**Calculated maximum atomic spin moment and maximum gap near the Fermi level of point defects in crystals that contain silicon**

For each of 11 point defects in crystals that contain silicon the table gives maximum atomic spin moment and maximum gap near the Fermi level from HSEsol calculations run in VASP 6.6.1. All crystal structures had been relaxed with PBE before these calculations.

| crystal | crystal structure | defect | max. spin moment of an atom (μB) | max. gap near the Fermi level (eV) |
|---|---|---|---|---|
| SiGe | P-6m2 | Mn-doped, cell of 36 atoms | 3.8 | 0.331 |
| Si3N4 | P6_3/m | Si vacancy, cell of 27 atoms | 0.8 | 4.034 |
| SiGe2SnO8 | Cmm2 | Ge vacancy (site 1 of 2), cell of 23 atoms | 0.7 | 1.959 |
| SiGe3O8 | P2/m | 12.5% N | 0.6 | 2.348 |
| MgSiO3 | C2/m | Ag-doped, cell of 30 atoms | 0.5 | 2.647 |
| SiS2 | – | In-doped, sheet, cell of 24 atoms | 0.4 | 3.667 |
| Si3GeC4 | P-43m | Li-doped, cell of 32 atoms | 0.3 | 0.916 |
| ScTaSi2O8 | I-4m2 | 16.7% Al | 0.2 | 4.307 |
| Si2GeN4 | Cc | N vacancy (site 4 of 4), cell of 27 atoms | 0.1 | 1.421 |
| HfSiC2 | R3m | 3.85% P, +2.25% biaxial strain in the (0001) plane | 0.1 | 1.021 |
| Si | P6_3/mmc | Si interstitial, cell of 37 atoms | 0.0 | 0.625 |

No pattern connecting maximum gap near the Fermi level and maximum atomic spin moment emerges from this table.